Maximum shift of a host atom and outward shift of the neighbours in point defects in crystals that contain oxygen

SevenNet 0.13.0 calculations with SevenNet-0 provided the maximum shift of a host atom and outward shift of the neighbours of the 16 point defects in crystals that contain oxygen in the table.

```
crystal    crystal structure                                                    defect  max. shift of a host atom (Å)  mean outward shift of neighbours (Å)
Mg2CdO3               I4/mmm       O vacancy (next to 4 Cd and 2 Mg), cell of 29 atoms                           0.27                                 -0.12
Li2NiW2O8                P-1  O vacancy (next to 2 Li, 1 Ni and 1 W), cell of 25 atoms                           0.31                                  0.19
LiCrO2                  C2/m                               O vacancy, cell of 31 atoms                           0.25                                  0.09
Mg2HfSiO6                 R3                       Mg-on-Si antisite, cell of 40 atoms                           0.25                                  0.22
Cs2O                    R-3m                              Cs vacancy, cell of 35 atoms                           0.43                                  0.42
MgO                rock salt                               O vacancy, cell of 31 atoms                           0.02                                  0.02
Ba2ZrTiO6               Amm2                       Zr-on-Ba antisite, cell of 30 atoms                           0.44                                 -0.05
Si2GeSnO8                 Pm                Si vacancy (site 2 of 2), cell of 47 atoms                           0.32                                  0.19
TiSiO4                    P2                Ti vacancy (site 2 of 3), cell of 35 atoms                           0.95                                 -0.12
ZrHfSn2O8                 Pm       O vacancy (next to 2 Sn and 1 Zr), cell of 23 atoms                           0.29                                  0.00
Ti2MnCdO6                 Pc                 O vacancy (site 3 of 6), cell of 39 atoms                           0.57                                  0.14
ScGa3O6                P-3m1       O vacancy (next to 1 Ga and 3 Sc), cell of 29 atoms                           0.87                                 -0.14
SiGeN2O                 P2_1                               O vacancy, cell of 29 atoms                           0.41                                 -0.22
K2TaNbO6               Fm-3m                               K vacancy, cell of 39 atoms                           0.19                                  0.02
LaFeBi2O6                 R3                Bi vacancy (site 1 of 2), cell of 29 atoms                           0.39                                  0.29
FeAl2O4               spinel                              Al vacancy, cell of 27 atoms                           0.33                                  0.24
```

No clear relation between the maximum shift of a host atom and the outward shift of the neighbours is apparent in the table. The 3 crystals that contain titanium have a mean maximum shift of a host atom of 0.65 Å, the others a mean of 0.33 Å. The Ti vacancy in TiSiO4 has the largest maximum shift of a host atom in the table, 0.95 Å. The smallest value, 0.02 Å, belongs to the O vacancy in MgO.